Tabulated surface energy, electron affinity and ionisation energy for films with (11-20) faces that contain carbon

For 17 films with (11-20) faces that contain carbon, the surface energy, electron affinity and ionisation energy were calculated with PBE in CP2K 2026.2, and the results are collected in the following table.

| crystal | crystal structure | film | surface energy (J/m²) | electron affinity (eV) | ionisation energy (eV) |
|---|---|---|---|---|---|
| Si2GeSnC2(11-20) | P3m1 | 7.1 Å | 0.87 | 4.28 | 4.45 |
| Si3SnC4(11-20) | R3m | 6.4 Å | 2.11 | 4.85 | 5.30 |
| Al2CS(11-20) | P3m1 | 5.2 Å | 1.28 | 3.54 | 4.36 |
| Si3GeSnC3(11-20) | P3m1 | 8.5 Å | 0.73 | 4.35 | 4.54 |
| HfSiC2(11-20) | R3m | 6.6 Å | 1.64 | 2.87 | 3.65 |
| SiGeSn3C3(11-20) | R3m | 3.6 Å | 0.41 | 4.29 | 4.31 |
| TiSiC2(11-20) | R3m | 4.8 Å | 2.09 | 4.03 | 4.11 |
| Y3C2I(11-20) | P-3m1 | 7.5 Å | 1.13 | 2.30 | 2.83 |
| BaCd2TeC(11-20) | P3m1 | 8.8 Å | 0.28 | 3.15 | 3.82 |
| Al2CO(11-20) | R3m | 9.7 Å | 1.35 | 4.52 | 4.65 |
| In2CO(11-20) | R3m | 7.4 Å | 0.90 | 4.73 | 4.85 |
| GePb3C2(11-20) | P3m1 | 4.0 Å | 0.53 | 4.13 | 4.63 |
| WSi3C4(11-20) | P3m1 | 6.2 Å | 2.28 | 4.91 | 5.04 |
| Si3Ge2C(11-20) | P3m1 | 3.6 Å | 0.46 | 4.19 | 4.74 |
| Sc2SeC(11-20) | R3m | 11.4 Å | 0.12 | 2.45 | 3.53 |
| GePb4C3(11-20) | P3m1 | 7.9 Å | 0.62 | 4.25 | 4.45 |
| SiGe6C(11-20) | P3m1 | 9.6 Å | 0.68 | 4.46 | 4.49 |

The ionisation energy ranges from 2.83 eV for Y3C2I(11-20) to 5.30 eV for Si3SnC4(11-20). A tendency is seen for the ionisation energy to increase with the electron affinity: crystals with a larger electron affinity mostly show a higher ionisation energy. Comparison of SiGeSn3C3(11-20) with GePb3C2(11-20) shows a departure from this pattern. The electron affinity of SiGeSn3C3(11-20) is larger (4.29 eV compared with 4.13 eV), whereas its ionisation energy is lower (4.31 eV compared with 4.63 eV). A further exception is provided by SiGe6C(11-20) and Si3Ge2C(11-20). The larger electron affinity is found for SiGe6C(11-20) (4.46 eV against 4.19 eV), yet its ionisation energy of 4.49 eV is lower than the 4.74 eV obtained for Si3Ge2C(11-20).